**Calculated values of maximum atomic spin moment and density of states near the Fermi level across ruthenium-doped crystals**

We compute the maximum atomic spin moment and density of states near the Fermi level of 8 ruthenium-doped crystals with r2SCAN, using VASP, and collect the results in the table below.

<table>
<tr><th>crystal</th><th>crystal structure</th><th>defect</th><th>max. spin moment of an atom (μB)</th><th>DOS within 0.4 eV of the Fermi level (states/eV per atom)</th></tr>
<tr><td>NiPt3</td><td>Cu3Au type</td><td>Ru-doped, cell of 32 atoms</td><td>1.7</td><td>1.2</td></tr>
<tr><td>CoPt</td><td>P4/mmm</td><td>Ru-doped, cell of 32 atoms</td><td>2.2</td><td>0.8</td></tr>
<tr><td>AlFe3</td><td>Fm-3m</td><td>Ru-doped, cell of 32 atoms</td><td>2.7</td><td>0.8</td></tr>
<tr><td>FeW3</td><td>Fm-3m</td><td>Ru-doped, cell of 32 atoms</td><td>2.5</td><td>0.7</td></tr>
<tr><td>Fe2CoGe</td><td>F-43m</td><td>Ru-doped, cell of 32 atoms</td><td>2.8</td><td>0.6</td></tr>
<tr><td>Fe6Si</td><td>R-3m</td><td>Ru-doped, cell of 28 atoms</td><td>2.7</td><td>0.6</td></tr>
<tr><td>FeCo2Si</td><td>Heusler</td><td>Ru-doped, cell of 32 atoms</td><td>3.1</td><td>0.3</td></tr>
<tr><td>BaFeO3</td><td>P6_3/mmc</td><td>Ru-doped, cell of 30 atoms</td><td>3.9</td><td>0.2</td></tr>
</table>

The density of states near the Fermi level and the maximum atomic spin moment run in opposite directions: where the density of states near the Fermi level is higher, the maximum atomic spin moment is usually smaller. The trend does not hold for Ru-doped AlFe3 and Ru-doped FeW3. Although the density of states near the Fermi level of Ru-doped AlFe3 is higher (0.8 states/eV per atom against 0.7 states/eV per atom), its maximum atomic spin moment is larger (2.7 μB against 2.5 μB).